Crystals of space group P3m1 that contain phosphorus compared by Debye temperature and lattice parameter a

Below are Debye temperature and lattice parameter a of 11 crystals of space group P3m1 that contain phosphorus, calculated with PET-OMat-S using UPET 0.3.1.

| crystal | elastic Debye temperature (K) | a (Å) |
|---|---|---|
| In6Sb3As2P | 202.7 | 4.5094 |
| In6SbP5 | 256.4 | 4.2735 |
| GaIn2As2P | 266.2 | 4.2195 |
| Ga2InP3 | 358.5 | 3.9982 |
| Ga3AsPN | 366.5 | 3.7380 |
| Al2InAsP2 | 373.9 | 4.0364 |
| AlGa2AsP2 | 404.3 | 3.9480 |
| Ga3P2N | 432.9 | 3.6841 |
| Ta3Nb5P8 | 502.6 | 3.3352 |
| CrWPN | 542.6 | 2.9475 |
| GaB2PN2 | 556.4 | 3.0273 |

A higher Debye temperature usually goes with a smaller lattice parameter a. Compare Al2InAsP2 and Ga2InP3: the Debye temperature of Al2InAsP2 is higher (373.9 K against 358.5 K), while its lattice parameter a is larger (4.0364 Å against 3.9982 Å).